Calculations with PBE in FLEUR were carried out for 13 crystals of space group R-3m. The table gives the resulting densities of states near the Fermi level. Prior to these calculations, all structures had been relaxed using PBEsol. The mean atomic mass is not a product of the calculations. It is fixed by the chemical formula.

| crystal | DOS within 0.2 eV of the Fermi level (states/eV per atom) | mean atomic mass (u) |
|---|---|---|
| MnGa2Pt4Re | 0.7 | 145.11 |
| ZnPbTe2 | 0.2 | 131.94 |
| W2Mo3 | 0.8 | 131.11 |
| RbNdTe2 | 1.3 | 121.23 |
| LiDy4Cd2Fe | 6.6 | 117.20 |
| MgHg | 0.4 | 112.45 |
| BeAu | 0.3 | 102.99 |
| Cu3Pt | 0.3 | 96.43 |
| GaInAs2 | 0.5 | 83.60 |
| CuRh | 1.3 | 83.23 |
| Co2Ni2Pd | 1.2 | 68.33 |
| Al3Co2Ni2 | 1.1 | 45.17 |
| Ti5Al2C3 | 0.3 | 32.93 |

The table does not suggest any clear connection between the density of states near the Fermi level and the mean atomic mass. LiDy4Cd2Fe shows the highest density of states near the Fermi level, 6.6 states/eV per atom, whereas ZnPbTe2 shows the lowest, 0.2 states/eV per atom.